Crystals of space group P4_12_12: effective electron mass, effective hole mass and minimum direct gap

Calculated effective electron mass, effective hole mass and minimum direct gap for 9 crystals of space group P4_12_12 follow. Method: r2SCAN, program: VASP 6.6.1. The mean atomic mass column comes from the chemical formula, not from the calculations.

| crystal | electron mass (mₑ) | hole mass (mₑ) | minimum direct gap (eV) | mean atomic mass (u) |
|---|---|---|---|---|
| CO2 | 0.92 | 1.4 | 7.52 | 15 |
| CdP4 | 0.88 | 1.3 | 1.39 | 47 |
| PbF2 | 0.69 | 2.8 | 4.80 | 82 |
| GeS2 | 0.66 | 0.9 | 2.63 | 46 |
| GeSe2 | 0.57 | 0.7 | 1.83 | 77 |
| SiO2 | 0.54 | 1.9 | 6.33 | 20 |
| GeTe2 | 0.52 | 0.4 | 1.18 | 109 |
| GeO2 | 0.44 | 2.6 | 4.13 | 35 |
| HgP4 | 0.25 | 1.0 | 0.73 | 65 |

The table shows a tendency for effective hole mass to follow minimum direct gap. Crystals with a larger minimum direct gap mostly have a larger effective hole mass. An exception: CO2 has a larger minimum direct gap than PbF2 (7.52 eV, 4.80 eV), while its effective hole mass of 1.4 mₑ is smaller than the 2.8 mₑ of PbF2.